### Volume per atom and density of states near the Fermi level of crystals of space group F-43m

This page collects the calculated volume per atom and density of states near the Fermi level of 6 crystals of space group F-43m, obtained with MS2 in GPAW.

```
crystal  volume per atom (Å³)  DOS within 0.2 eV of the Fermi level (states/eV per atom)
Li2GaIr                  13.1                                                      0.288
Li2GaPt                  13.5                                                      0.334
Li2GaPd                  13.7                                                      0.357
Li2GaAu                  14.6                                                      0.289
LiCd2Ge                  18.9                                                      0.401
Ca2LiGe                  24.3                                                      0.621
```

- Of all entries, Ca2LiGe has the largest volume per atom (24.3 Å³) and Li2GaIr the smallest volume per atom (13.1 Å³).
- On the whole, the density of states near the Fermi level is higher where the volume per atom is larger.
- Li2GaAu and Li2GaPt are an exception. With 14.6 Å³ against 13.5 Å³, Li2GaAu has the larger volume per atom, yet its density of states near the Fermi level of 0.289 states/eV per atom is lower than the 0.334 states/eV per atom of Li2GaPt.